## Calculated values of defect formation energy, maximum shift of a host atom and outward shift of the neighbours for carbon vacancies in crystals that contain nitrogen

In the table that follows, 9 carbon vacancies in crystals that contain nitrogen are listed together with their defect formation energy, maximum shift of a host atom and outward shift of the neighbours. These values were not measured but calculated, with PBEsol in VASP 6.6.1.

| crystal | crystal structure | defect | defect formation energy (eV) | max. shift of a host atom (Å) | mean outward shift of neighbours (Å) |
|---|---|---|---|---|---|
| BaC2S2N2 | C2/c | C vacancy, cell of 27 atoms | 1.820 | 1.1 | −0.15 |
| ZrNbCN | P4/mmm | C vacancy, +3.6% biaxial strain in the (001) plane, cell of 31 atoms | 0.008 | 0.2 | 0.13 |
| TiTaCN | R3m | C vacancy, cell of 27 atoms | 1.223 | 0.2 | 0.11 |
| Hf2Ti4C3N3 | Cm | C vacancy (next to 1 Hf and 5 Ti), cell of 35 atoms | 0.808 | 0.1 | 0.11 |
| Nb6C5N | P-31m | C vacancy (site 1 of 3), cell of 35 atoms | 0.427 | 0.1 | 0.06 |
| Zr2CN | R-3m | C vacancy, cell of 27 atoms | 1.503 | 0.1 | 0.09 |
| Hf2CN | R-3m | C vacancy, cell of 27 atoms | 1.995 | 0.1 | 0.08 |
| TaNb2CN2 | P-6m2 | C vacancy, +1.5% biaxial strain in the (0001) plane, cell of 23 atoms | 2.130 | 0.0 | 0.03 |
| Ta6C2N | P312 | C vacancy (site 1 of 2), cell of 26 atoms | 2.565 | 0.0 | −0.01 |

- The values of the defect formation energy spanned the range between the C vacancy in ZrNbCN, with 0.008 eV, and the C vacancy in Ta6C2N, with 2.565 eV.
- In most cases, a crystal with a higher defect formation energy than another had a smaller outward shift of the neighbours.
- An exception was found in the C vacancy in TiTaCN and the C vacancy in Nb6C5N. Although the defect formation energy was higher for the C vacancy in TiTaCN (1.223 eV) than for the C vacancy in Nb6C5N (0.427 eV), the outward shift of the neighbours of the C vacancy in TiTaCN was larger: 0.11 Å against 0.06 Å.
- The tendency was likewise broken by the C vacancy in TaNb2CN2 when set beside the C vacancy in BaC2S2N2. Its defect formation energy was higher, 2.130 eV as opposed to 1.820 eV for the C vacancy in BaC2S2N2, while its outward shift of the neighbours was larger, 0.03 Å as opposed to −0.15 Å.
- Splitting the table into the 3 crystals that contain tantalum and the rest gave mean values of the defect formation energy of 1.973 eV and 1.093 eV, respectively.

Only neutral defects were considered, with energies defined for exchange of atoms with the pure elements.